Listed are 8 films that contain cobalt and their density of states near the Fermi level and maximum atomic spin moment. The calculations used r2SCAN+rVV10 and were carried out in VASP. The structures were relaxed with a different method, PBE, before these calculations.

```
crystal        crystal structure    film  DOS within 0.2 eV of the Fermi level (states/eV per atom)  max. spin moment of an atom (μB)
Co3Ir(0001)             P6_3/mmc   8.2 Å                                                      0.557                             2.043
FeCoB2(010)                 Amm2   7.2 Å                                                      0.589                             2.615
Fe3Co(110)                 Fm-3m   8.0 Å                                                      0.602                             2.950
HfCoSi(110)         half-Heusler   6.1 Å                                                      0.713                             0.126
Fe4Co(001)                I4/mmm  14.3 Å                                                      0.717                             3.147
Fe3Co2Ni(010)               Cmmm   5.8 Å                                                      0.800                             3.141
CoPd(10-10)                 R-3m   6.2 Å                                                      0.877                             2.153
CoPd3(111)            Cu3Au type   4.5 Å                                                      1.142                             2.312
```

Fe4Co(001) has the largest maximum atomic spin moment in the table, 3.147 μB. The smallest maximum atomic spin moment belongs to HfCoSi(110), at 0.126 μB. The density of states near the Fermi level does not follow the maximum atomic spin moment in any consistent way here.